# Calculated net spin moment per atom and mean nearest-neighbour distance of crystals of space group Cmcm

What follows are 15 crystals of space group Cmcm with their net spin moment per atom and mean nearest-neighbour distance. Every value comes from our own PBEsol calculations in VASP.

<table>
<tr><th>crystal</th><th>net moment per atom (μB)</th><th>mean nearest-neighbour distance (Å)</th></tr>
<tr><td>MnSb</td><td>0.00</td><td>2.65</td></tr>
<tr><td>HfMnSi</td><td>0.39</td><td>2.47</td></tr>
<tr><td>CrSbO4</td><td>0.48</td><td>1.93</td></tr>
<tr><td>FeHS2</td><td>0.15</td><td>1.92</td></tr>
<tr><td>NiCN2</td><td>0.00</td><td>1.44</td></tr>
<tr><td>CaVO3</td><td>0.20</td><td>1.88</td></tr>
<tr><td>VTe</td><td>0.00</td><td>2.76</td></tr>
<tr><td>K2FeO4</td><td>0.29</td><td>1.95</td></tr>
<tr><td>TiCu2</td><td>0.27</td><td>2.55</td></tr>
<tr><td>Fe3GeN</td><td>0.75</td><td>1.99</td></tr>
<tr><td>CaCoSeO</td><td>0.41</td><td>2.14</td></tr>
<tr><td>NiSO4</td><td>0.33</td><td>1.57</td></tr>
<tr><td>FeBi</td><td>0.00</td><td>2.71</td></tr>
<tr><td>NaCoCl3</td><td>0.60</td><td>2.48</td></tr>
<tr><td>VCdO3</td><td>0.20</td><td>1.86</td></tr>
</table>

As far as this table goes, the mean nearest-neighbour distance and the net spin moment per atom are not related in any obvious way. CrSbO4 and FeHS2 have nearly the same mean nearest-neighbour distance, 1.93 Å and 1.92 Å, but clearly different values of the net spin moment per atom, 0.48 μB and 0.15 μB.